## Volume per atom and band gap for crystals of four elements

Calculated values of volume per atom and band gap are reported here for 17 crystals of four elements. They were obtained with Quantum ESPRESSO 7.5 at the PBE level.

| crystal | structure | volume per atom (Å³) | band gap (eV) |
|---|---|---|---|
| Sc2AlBiO6 | R32 | 12.5 | 1.70 |
| SrCu3Ru4O12 | Im-3 | 10.5 | 0.00 |
| BaAlGaTe4 | I222 | 36.3 | 0.90 |
| CoNi2Cu3P3 | Amm2 | 11.9 | 0.00 |
| Ga2In5As3P4 | R3m | 26.1 | 0.00 |
| MnFeNi3Pt3 | P-4m2 | 13.2 | 0.00 |
| BaSrZr2O6 | Amm2 | 14.8 | 3.25 |
| CaZr2PbO6 | P4/mmm | 14.4 | 2.82 |
| Li16Nb2N8O | R-3 | 9.7 | 3.46 |
| HfIrRu2O8 | Pmmm | 11.3 | 0.00 |
| Na4WMoO8 | F-43m | 14.1 | 4.45 |
| Ti3MoSi3Ge | Pm | 15.0 | 0.00 |
| ZnCdSn2O6 | Cm | 13.6 | 0.89 |
| TiTaNbCo9 | P4mm | 11.8 | 0.00 |
| Na4PdPtAs4 | C2/m | 23.3 | 0.00 |
| La3Al2FeO9 | P4/mmm | 11.2 | 0.00 |
| ZnCdTeSe | Pmm2 | 29.4 | 0.46 |

Across the table, the volume per atom is largest for BaAlGaTe4 (36.3 Å³) and smallest for Li16Nb2N8O (9.7 Å³). No clear relation between the volume per atom and the band gap is apparent in this table.